Computed mean nearest-neighbour distance and density in crystals of space group P-6m2

The mean nearest-neighbour distance and density shown below were computed for 15 crystals of space group P-6m2 using PET-OMat-S+D3(BJ) in UPET. The column for mean atomic mass is derived from the chemical formula rather than from the calculations.

```
crystal    mean nearest-neighbour distance (Å)  mean atomic mass (u)  density (g/cm³)
Al6PN5                                    1.90                 21.91             2.19
B6PN5                                     1.53                 13.82             2.24
SiC3                                      1.63                 16.03             2.27
KSrCO3F                                   1.84                 29.39             3.00
GaBPN                                     1.85                 31.38             3.31
CaCdPCl                                   2.64                 54.73             3.42
GeSiC2                                    1.82                 31.18             3.64
GaBAsN                                    1.90                 42.37             4.05
Ga4PN3                                    1.98                 43.99             4.10
SnC3                                      1.87                 38.69             4.14
AlGaIn2S6                                 2.43                 51.87             4.15
Ga6PN5                                    1.94                 43.28             4.21
LaYO3                                     2.34                 55.16             4.46
W3MoSe8                                   2.53                106.60             8.88
WTeS                                      2.57                114.50             9.19
```

On the whole, the mean atomic mass is higher where the mean nearest-neighbour distance is larger, although the trend is not strict. Among the departures from this tendency is Al6PN5. Its mean nearest-neighbour distance of 1.90 Å exceeds the 1.85 Å of GaBPN, whereas its mean atomic mass (21.91 u) is lower than the 31.38 u found for GaBPN. Of all entries, CaCdPCl shows the largest mean nearest-neighbour distance and B6PN5 the smallest.